Below are 15 copper-doped crystals that contain sulfur with their change in volume per atom and maximum gap near the Fermi level, each calculated with r2SCAN using the unnamed code.

```
crystal,crystal structure,defect,change in volume (%),max. gap near the Fermi level (eV)
PtS,P4_2/m,"Cu-doped, cell of 32 atoms",0.01,0.25
CdHgS2,Pna2_1,"Cu-doped, cell of 32 atoms",-2.57,0.65
Pb7Te2S5,C2/m,"Cu-doped, cell of 28 atoms",-1.43,0.81
ZnCd3Te2S2,Cmm2,"Cu-doped, cell of 32 atoms",-0.81,0.90
Zn2Cd2HgS5,R3m,"Cu-doped, cell of 40 atoms",-0.52,1.05
Zn2CdHgS4,P3m1,"Cu-doped, cell of 32 atoms",-0.92,1.12
CdS,R3m,"Cu-doped, −0.75% biaxial strain in the (111) plane, cell of 32 atoms",-1.45,1.30
Ag2S3,Fdd2,"Cu-doped, cell of 30 atoms",-6.09,1.37
Zn3HgS4,P-4m2,"Cu-doped, +1.2% biaxial strain in the (001) plane, cell of 32 atoms",-1.96,1.51
Rb2MnS2,Ibam,"Cu-doped, cell of 30 atoms",-1.46,1.85
ZnAg2SiS4,Pc,"Cu-doped, cell of 32 atoms",-0.73,2.00
MgZn5S6,Cm,"Cu-doped, cell of 36 atoms",-0.52,2.49
Mg2AlAgS4,I-42m,"Cu-doped, cell of 40 atoms",-1.23,2.56
Mg2ZnSe2S,Cmc2_1,"Cu-doped, cell of 48 atoms",-0.21,2.59
MgS,P6_3mc,"Cu-doped, cell of 32 atoms",-1.22,3.21
```

Knowing the change in volume per atom of a crystal here says little about its maximum gap near the Fermi level. Averaged over the 3 crystals that contain silver, the change in volume per atom is -2.68 %. The remaining crystals average -1.09 %. At 0.01 %, the change in volume per atom of Cu-doped PtS is the largest in the table. The smallest change in volume per atom belongs to Cu-doped Ag2S3, with -6.09 %.